The table below gives the calculated c-axis Drude plasma energy and volume per atom of 8 crystals that contain yttrium, obtained with r2SCAN in the unnamed code. Unlike the other columns, the mean atomic mass comes straight from the formula rather than from the calculations.

| crystal | structure | c-axis Drude plasma energy (eV) | volume per atom (Å³) | mean atomic mass (u) |
|---|---|---|---|---|
| YZrN2 | R-3m | 6.3 | 13.1 | 52 |
| YC2 | I4/mmm | 8.0 | 13.9 | 38 |
| YIr2Si2 | I4/mmm | 5.5 | 16.4 | 106 |
| Y2Sc2O | P4/mmm | 3.7 | 21.9 | 57 |
| Y3Zn2Pd | P4/mmm | 3.2 | 22.2 | 84 |
| Y3Zn2Au | P4/mmm | 3.3 | 22.7 | 99 |
| Y2C | R-3m | 1.4 | 23.2 | 63 |
| YTiSn | P4/nmm | 1.9 | 24.1 | 85 |

The highest c-axis Drude plasma energy belongs to YC2 (8.0 eV), the lowest c-axis Drude plasma energy to Y2C (1.4 eV). On the whole, the c-axis Drude plasma energy is lower where the volume per atom is larger. The tendency does not hold for YC2 against YZrN2: the volume per atom is larger for YC2 (13.9 Å³ against 13.1 Å³), whereas its c-axis Drude plasma energy is higher (8.0 eV against 6.3 eV).